Calculated maximum atomic spin moment and volume per atom of crystals that contain boron

For 10 crystals that contain boron, the maximum atomic spin moment and volume per atom given below were calculated with PBE in VASP 6.6.1. The mean atomic mass is not a calculated result but follows directly from the chemical formula.

\begin{tabular}{lrrrr}
\hline
crystal & structure & max. spin moment of an atom (μB) & mean atomic mass (u) & volume per atom (Å³) \\
\hline
Nb2FeB2 & Pmc2\_1 & 1.9 & 53 & 11.51 \\
Hf2Co21B6 & Fm-3m & 1.6 & 57 & 10.10 \\
VCrIrB2 & Cmcm & 1.5 & 63 & 10.03 \\
LuTiB2O6 & R-3 & 0.9 & 34 & 10.45 \\
InNi22B6 & F-43m & 0.3 & 51 & 9.95 \\
Co6Ge4B & P6\_3/mmc & 0.0 & 60 & 12.59 \\
VAg2Ir5B2 & P4/mbm & 0.0 & 125 & 13.49 \\
Ti2Mn6B5 & R-3m & 0.0 & 37 & 10.09 \\
VFeBC & Pnma & 0.0 & 32 & 8.35 \\
ZrV3Ru2B & Fd-3m & 0.0 & 65 & 14.30 \\
\hline
\end{tabular}

Crystals with a higher mean atomic mass tend to have a larger volume per atom as well. One departure from this trend concerns VCrIrB2 and Nb2FeB2. Although the mean atomic mass of VCrIrB2 is higher (63 u versus 53 u), its volume per atom is smaller (10.03 Å³ versus 11.51 Å³). Comparing InNi22B6 with LuTiB2O6 gives a further deviation, since InNi22B6 combines the higher mean atomic mass (51 u, against 34 u for LuTiB2O6) with the smaller volume per atom (9.95 Å³, against 10.45 Å³). The volume per atom ranges from 8.35 Å³ for VFeBC to 14.30 Å³ for ZrV3Ru2B.